Net spin moment per atom and volume per atom of crystals of space group P3m1

We start from a table of 11 crystals of space group P3m1. The columns give the net spin moment per atom and volume per atom, which were obtained from PBE calculations run in VASP 6.6.1. Some of the crystals in this list exist only on paper. Calculations of this kind do not settle whether all of them can be made.

```
crystal      net moment per atom (μB)  volume per atom (Å³)
EuCd2SbAs                        1.39                 27.89
V3Ge2Sn2C3                       0.44                 16.99
Fe6Si3SnPb2                      0.61                 15.57
Hf3TaFe8                         0.99                 13.88
FeCoPt                           1.59                 13.17
Nb3AlFe8                         0.00                 12.93
Nb3GaFe8                         0.80                 12.90
TaNb2Co8Mo                       0.45                 12.55
Co7Pd3                           1.31                 12.41
Fe2Co7Pd                         1.66                 11.57
ZrCrMo4N6                        0.11                 10.17
```

There is no obvious tendency linking volume per atom and net spin moment per atom among these crystals. A useful pair to look at is FeCoPt and Nb3AlFe8. With a volume per atom of 13.17 Å³ and 12.93 Å³ they are close, yet the net spin moment per atom is 1.59 μB for FeCoPt and 0.00 μB for Nb3AlFe8. If we sort by volume per atom, EuCd2SbAs comes out on top with 27.89 Å³ and ZrCrMo4N6 ends up last with 10.17 Å³.